The unnamed code was used with PBE to calculate the formation energy, mean nearest-neighbour distance and density of states near the Fermi level of 9 crystals of three elements. The table gives the results.

\begin{tabular}{lrrr}
\hline
crystal & formation energy (eV/atom) & mean nearest-neighbour distance (Å) & DOS within 0.2 eV of the Fermi level (states/eV per atom) \\
\hline
SrSbO3 (cubic perovskite) & -1.902 & 2.28 & 0.144 \\
Ag5PdSn2 (Pmm2) & -0.102 & 2.91 & 0.292 \\
CoNiSi2 (Pmm2) & -0.458 & 2.36 & 0.362 \\
Mg6AlSn (P-6m2) & -0.051 & 3.10 & 0.377 \\
SrNb3C6 (R3m) & 0.086 & 1.73 & 0.387 \\
TaVC2 (R-3m) & -0.553 & 2.15 & 0.416 \\
TiTaAl4 (Amm2) & -0.339 & 2.73 & 0.427 \\
TaZn2Ru (Heusler) & 0.086 & 2.67 & 0.431 \\
CoNiPt (P3m1) & 0.000 & 2.52 & 1.210 \\
\hline
\end{tabular}

Knowing the formation energy of a crystal in this table says little about its mean nearest-neighbour distance.